For 18 crystals that contain tellurium, the elastic constant C11, minimum optical phonon frequency and volume per atom were calculated at the PBE+D3(BJ) level using the unnamed code. The results are collected in the following table. Note on the columns: the mean atomic mass is obtained from the formula, not from the calculations.

```
crystal      structure  C11 (GPa)  min. optical phonon at Γ (cm⁻¹)  mean atomic mass (u)  volume per atom (Å³)
Zr4Te3Se3S2       P3m1      95.49                               14                  87.4                 25.28
La4Te3S3           R3m      65.02                               15                 103.5                 32.37
Ta2Mo2TeSe7       P3m1     163.13                               15                 102.8                 21.08
Nb2Mo2TeSe7       P3m1     157.20                               16                  88.2                 20.97
Zr2Te3Se          P3m1      81.21                               19                 107.4                 28.12
W2Mo2TeSe7        P3m1     186.77                               19                 103.3                 20.30
In4TeSe2S         P3m1      60.71                               19                  97.1                 29.92
Bi2TeSe           P3m1      82.13                               20                 156.1                 31.30
Mo4Te3Se3S2       P3m1     174.96                               20                  89.0                 20.63
Ga4TeSe2S         P3m1      88.68                               20                  74.6                 25.02
ZrHf2Te3Se3       P3m1      84.05                               21                 118.7                 26.56
Al4TeSe2S         P3m1      90.18                               22                  53.2                 25.15
NbTeSe           P-6m2      86.00                               22                  99.8                 23.22
ScNbTe4          P-6m2      53.11                               23                 108.0                 27.00
ReWTeS3           P3m1     209.63                               25                  99.0                 18.61
PtSnTe4           P3m1      91.53                               31                 137.4                 27.65
InTe               R3m      51.90                               33                 121.2                 35.17
Sb2Te3            R-3m      82.17                               52                 125.3                 31.49
```

The elastic constant C11 ranges from 51.90 GPa for InTe to 209.63 GPa for ReWTeS3. As a rule, though not without exception, a crystal with a larger volume per atom has a lower elastic constant C11. An exception: Sb2Te3 has a larger volume per atom than ScNbTe4 (31.49 Å³ and 27.00 Å³), but the elastic constant C11 of Sb2Te3, 82.17 GPa, is higher than that of ScNbTe4, 53.11 GPa. Likewise, Zr4Te3Se3S2 has a larger volume per atom than NbTeSe, 25.28 Å³ against 23.22 Å³, while the elastic constant C11 of Zr4Te3Se3S2 is higher than that of NbTeSe, 95.49 GPa against 86.00 GPa. Consider Al4TeSe2S 90.18 GPa, Ga4TeSe2S 88.68 GPa, In4TeSe2S 60.71 GPa. Only one element is exchanged, each time for the next one down the group, and the elastic constant C11 falls every time. For the 4 entries that contain molybdenum, the elastic constant C11 averages 170.51 GPa. For all other entries it averages 87.27 GPa.